Here we collect 7 films with (110) faces. For each, the electron affinity, ionisation energy and minimum direct gap were calculated with HSE06, using VASP 6.6.1. All structures had first been relaxed with LDA, and the calculations were then done on those structures.

| crystal | crystal structure | film | electron affinity (eV) | ionisation energy (eV) | minimum direct gap (eV) |
|---|---|---|---|---|---|
| TiO2(110) | I4_1/amd | 6.6 Å | 3.7 | 7.4 | 3.7 |
| InSb(110) | zinc blende | 6.9 Å | 4.3 | 4.9 | 1.4 |
| Cs2NaScF6(110) | Fm-3m | 12.1 Å | 1.4 | 9.2 | 7.8 |
| ScInN2(110) | P4/mmm | 6.8 Å | 3.3 | 4.1 | 1.6 |
| InCuTe2(110) | I-42d | 8.7 Å | 3.6 | 5.1 | 1.6 |
| ScAlN2(110) | P4/mmm | 12.8 Å | 1.8 | 4.2 | 2.3 |
| GaSb(110) | zinc blende | 12.8 Å | 3.8 | 4.8 | 1.5 |

Among these crystals, InSb(110) has the largest electron affinity, at 4.3 eV, and Cs2NaScF6(110) the smallest electron affinity, at 1.4 eV. There is a general tendency for the electron affinity to be smaller in crystals whose minimum direct gap is larger. An exception appears with TiO2(110) and ScInN2(110). The electron affinity of TiO2(110) is larger (3.7 eV, against 3.3 eV for ScInN2(110)), even though TiO2(110) has the larger minimum direct gap (3.7 eV, against 1.6 eV). The 3 crystals that contain scandium have a mean electron affinity of 2.2 eV, while the others have a mean of 3.9 eV.